Here we look at 10 films that contain tungsten. The table shows their density of states near the Fermi level and work function. We calculated these values with r2SCAN, using VASP 6.6.1. The crystal structures were relaxed before these calculations. This was done with another method, PBEsol.

```
crystal	crystal structure	film	DOS within 0.2 eV of the Fermi level (states/eV per atom)	work function (eV)
HfTiW2O8(010)	Cmmm	6.9 Å	0.491	5.2
W3Mo(010)	Immm	6.7 Å	0.723	4.9
WSiC2(010)	Pmn2_1	6.6 Å	0.955	4.7
Ta7Ru2W5(100)	–	11 Å, Ru at the surface	0.815	3.9
NbWMoSi6(100)	Fmm2	4.6 Å	0.600	4.2
NbW2Mo(010)	Cmm2	4.5 Å	0.853	4.5
W2MoN3(11-20)	P-6m2	7.1 Å	0.490	4.5
TaW(100)	–	11 Å, W at the surface	0.882	4.0
TaW2(001)	Fmmm	6.7 Å	0.805	5.0
TiWSi2Ge2(100)	C2	6.2 Å	0.644	4.4
```

Let us start with the density of states near the Fermi level. WSiC2(010) has the highest density of states near the Fermi level in the table, at 0.955 states/eV per atom. W2MoN3(11-20) has the lowest, at 0.490 states/eV per atom. We looked for a connection between the density of states near the Fermi level and the work function. In this table, none is clearly visible. Let us compare averages. The 3 crystals that contain tantalum have a mean density of states near the Fermi level of 0.834 states/eV per atom. The rest have a mean density of states near the Fermi level of 0.679 states/eV per atom.